# Calculated formation energy and volume per atom for crystals that contain magnesium

In this section we compare 20 crystals that contain magnesium. With MACE-MPA-0 in MACE, we calculate their formation energy and volume per atom, which the table lists. The formula of each crystal fixes its mean atomic mass, so this column is not a result of the calculations.

```
crystal          structure  formation energy (eV/atom)  mean atomic mass (u)  volume per atom (Å³)
MgCd2N2             I4/mmm                        0.34                  55.4                15.246
MgAl10In              C2/m                        0.05                  34.1                17.635
Mg14ZrSn              Amm2                       -0.03                  34.4                22.571
MgAg4Sn              F-43m                       -0.04                  95.7                20.549
MgFeTe2              P-4m2                       -0.27                  83.8                31.356
Na2Mg2SbP               Cm                       -0.39                  41.2                29.233
Mg2SiSnP4              I-4                       -0.39                  39.9                23.167
Mg2Zn2Te3Se            R3m                       -0.72                  80.1                30.649
Mg3ZnTe4                Cm                       -0.80                  81.1                33.447
Mg5CdTe6                Pm                       -0.83                  83.3                34.902
MgSnS2                Pmm2                       -0.84                  51.8                21.739
MgHg3O4                 Pm                       -0.91                  86.3                16.765
Mg6Cd2Hg2TeSeS8         Pm                       -0.94                  61.7                25.964
Mg2Cd2SO3           P4/mmm                       -1.49                  44.2                13.996
MgZn6O7                R3m                       -1.74                  37.8                12.395
Li4MgCdO4             C2/m                       -1.85                  22.8                11.419
Mg2SnO3              P-3m1                       -2.11                  35.9                11.659
Mg6SnO7               R-3m                       -2.52                  26.9                10.551
Mg4SiSnO8             C2/m                       -2.59                  26.6                10.996
MgSiO3              P2_1/c                       -2.97                  20.1                10.835
```

Mg5CdTe6 has the largest volume per atom in the table (34.902 Å³), and Mg6SnO7 has the smallest volume per atom (10.551 Å³). Crystals with a higher mean atomic mass tend to have a larger volume per atom as well. Compared with Na2Mg2SbP, MgHg3O4 goes against the trend. It has a higher mean atomic mass, 86.3 u instead of 41.2 u, and still its volume per atom of 16.765 Å³ is smaller than the 29.233 Å³ of Na2Mg2SbP. If we split the table, the 5 crystals that contain tellurium reach a mean volume per atom of 31.264 Å³, and the rest reach 16.584 Å³.